Table of refractive index, minimum direct gap, formation energy and density for crystals that contain gallium

This table collects the calculated refractive index, minimum direct gap, formation energy and density of 12 crystals that contain gallium. All values come from PBEsol calculations carried out in Quantum ESPRESSO.

| crystal | structure | long-wavelength refractive index | minimum direct gap (eV) | formation energy (eV/atom) | density (g/cm³) |
|---|---|---|---|---|---|
| YAl2Ga3N6 | P-4m2 | 2.5 | 1.736 | -0.96 | 5.03 |
| AlGa2InP4 | P-4m2 | 3.2 | 1.350 | -0.38 | 3.93 |
| Ga2CdS4 | spinel | 2.8 | 1.637 | -0.63 | 4.54 |
| LaGaO3 | R-3c | 2.2 | 3.850 | -2.78 | 7.28 |
| Ga4AsP3 | P-4m2 | 3.4 | 1.364 | -0.38 | 4.49 |
| GaHO2 | Pnma | 2.0 | 3.634 | -1.67 | 5.24 |
| Zn2GaPN4 | I-4 | 2.4 | 2.942 | -0.56 | 5.65 |
| YGaN2 | I-42d | 2.7 | 2.479 | -1.00 | 5.96 |
| AlGa2N3 | Imm2 | 2.3 | 2.442 | -0.91 | 5.21 |
| YGa2N3 | P3m1 | 2.7 | 1.445 | -0.76 | 5.58 |
| GaN | NiAs type | 3.0 | 1.736 | -0.04 | 7.22 |
| Sc2GaInN4 | Pmm2 | 3.0 | 1.716 | -1.00 | 6.18 |

Of the crystals listed, Ga4AsP3 has the highest refractive index (3.4) and GaHO2 the lowest refractive index (2.0). The minimum direct gaps and refractive indices broadly run in opposite directions: crystals with a larger minimum direct gap mostly show a lower refractive index. Compare GaN with YGa2N3: the minimum direct gap is 1.736 eV for GaN and 1.445 eV for YGa2N3, so larger for GaN, whereas the refractive index of GaN, 3.0, is higher than that of YGa2N3, 2.7. Averaged over the 3 crystals that contain phosphorus, the refractive index is 3.0. For the others the mean is 2.6.